The following table reports calculated lattice parameter a and band gap for 10 crystals of space group I-4, obtained with MS2 in GPAW.

| crystal | a (Å) | band gap (eV) |
|---|---|---|
| BAsO4 | 4.4976 | 4.99 |
| BeSO4 | 4.5109 | 7.66 |
| ZnSO4 | 4.8989 | 4.98 |
| MgSO4 | 5.1917 | 6.14 |
| CdSO4 | 5.2565 | 4.01 |
| In4SeC2S | 5.6200 | 0.63 |
| AlGaAg2S4 | 5.7468 | 1.80 |
| AlGaAg2Se4 | 5.9770 | 1.12 |
| GeSnSe4 | 6.0880 | 1.91 |
| AlGaAg2Te4 | 6.2810 | 1.04 |

With a lattice parameter a of 6.2810 Å, AlGaAg2Te4 stands at the upper end of the range, while BAsO4, at 4.4976 Å, marks the lower end. The lattice parameter a and the band gap are inversely correlated: where the lattice parameter a is larger, the band gap is usually smaller. This trend is not without exceptions. GeSnSe4 has a larger lattice parameter a than In4SeC2S (6.0880 Å against 5.6200 Å), yet its band gap is larger (1.91 eV against 0.63 eV). The lattice parameter a grows steadily along AlGaAg2S4 5.7468 Å, AlGaAg2Se4 5.9770 Å, AlGaAg2Te4 6.2810 Å, a series in which one element descends through its group while the rest of the composition is unchanged. Calculations of this kind do not show whether all of these crystals can be made, and some of them exist only on paper.